Using VASP with r2SCAN, the distance to the site's neighbours and change in volume per atom were calculated for 6 point defects in crystals that contain oxygen. The table shows the results.

```
crystal  crystal structure                      defect  mean distance to neighbours (Å)  change in volume (%)
ScPO4             I4_1/amd  Ge-doped, cell of 36 atoms                            1.732                   2.4
FeCO3                 R-3c                     12.5% B                            1.378                  -0.2
Zr3O                  R-3c  Cl-doped, cell of 32 atoms                            2.458                   2.4
AlAgO2            P6_3/mmc  Se-doped, cell of 32 atoms                            2.370                   5.8
La2O3                P-3m1  Ge-doped, cell of 30 atoms                            2.976                   5.0
Ti3N2O3                 Cm                    16.7% Nb                            2.040                   2.2
```

Se-doped AlAgO2 has the largest change in volume per atom in the table, 5.8 %, and FeCO3 with 12.5% B the smallest, -0.2 %. On the whole, the distance to the site's neighbours is larger where the change in volume per atom is larger. Against this tendency, Ge-doped ScPO4 has a larger change in volume per atom than Ti3N2O3 with 16.7% Nb (2.4 % against 2.2 %) and still a smaller distance to the site's neighbours (1.732 Å against 2.040 Å).